In this section I turn to 10 crystals of space group Pmm2 that contain sulfur. Their lattice parameter b and lattice parameter c, as listed below, come from calculations with rev-vdW-DF2 that I carried out in Quantum ESPRESSO 7.5.

```
crystal	b (Å)	c (Å)
Pb4Se3S	12.2631	4.326
V2ReWS8	12.1033	5.454
WMo3S8	12.3647	5.489
VWMo2S8	12.1644	5.496
NbReW2S8	12.4061	5.513
NbW2MoS8	12.2163	5.570
Nb2ReWS8	12.2355	5.593
Nb2ReMoS8	11.9812	5.616
Nb2WMoS8	12.0030	5.633
VMo3Te6S2	13.8055	5.969
```

The lattice parameter c gives little indication of the lattice parameter b here. The two do not appear to be related in any clear way.